The table below lists the elastic constant C12, elastic constant C44, Young's modulus and minimum direct gap of 9 crystals of three elements, all of which I calculated with rSCAN in VASP 6.6.1.

| crystal | C12 (GPa) | C44 (GPa) | Young's modulus (GPa) | minimum direct gap (eV) |
|---|---|---|---|---|
| HfNF (half-Heusler) | 104 | 56.5 | 255.36 | 4.69 |
| MgBe2P2 (P-3m1) | 44 | 45.5 | 158.67 | 3.12 |
| MgBe2As2 (P-3m1) | 41 | 33.8 | 129.29 | 2.86 |
| HfPtSi (half-Heusler) | 139 | 90.4 | 195.08 | 2.47 |
| TiPtGe (half-Heusler) | 143 | 112.1 | 196.82 | 1.94 |
| HfSiC2 (P3m1) | 101 | 51.4 | 186.02 | 1.65 |
| HfPtGe (half-Heusler) | 134 | 86.6 | 180.53 | 1.58 |
| Al4SbAs3 (P-43m) | 50 | 52.9 | 103.47 | 1.06 |
| YScN2 (P4/mmm) | 80 | 151.1 | 347.31 | 0.42 |

In general I found that a higher elastic constant C44 goes together with a higher Young's modulus, but not in every case. An example that breaks the pattern is HfPtSi compared with HfNF. Its elastic constant C44 (90.4 GPa) is higher than that of HfNF (56.5 GPa), and still its Young's modulus (195.08 GPa) is lower than the 255.36 GPa of HfNF. Al4SbAs3 is another exception: its elastic constant C44 is higher than that of MgBe2P2 (52.9 GPa against 45.5 GPa), but its Young's modulus is lower (103.47 GPa against 158.67 GPa). I found the highest elastic constant C44 for YScN2, at 151.1 GPa, while the lowest belongs to MgBe2As2, at 33.8 GPa.